### Effective electron masses of crystals of space group R3m: calculated values

The table lists the effective electron masses of 8 crystals of space group R3m, as calculated at the PBEsol level with SIESTA. The column for the mean atomic mass is given by the formula and does not depend on the calculations.

```
crystal      electron mass (mₑ)  mean atomic mass (u)
Zn4CdTe5                   0.09                101.19
Li3Ag2BrCl4                0.50                 45.83
Zn3CdSe2S2                 0.12                 66.33
Zn4CdSe5                   0.09                 76.88
AlGa3InN5                  0.14                 42.10
Ge4PbTe2Se3                0.25                 98.98
Zn4CdS5                    0.17                 53.42
Zn4PbTe5                   0.65                110.67
```

Averaged over the 4 crystals that contain cadmium, the effective electron mass is 0.12 mₑ. For the remaining crystals, the average is 0.39 mₑ. No clear relation between the effective electron mass and the mean atomic mass is apparent in this table.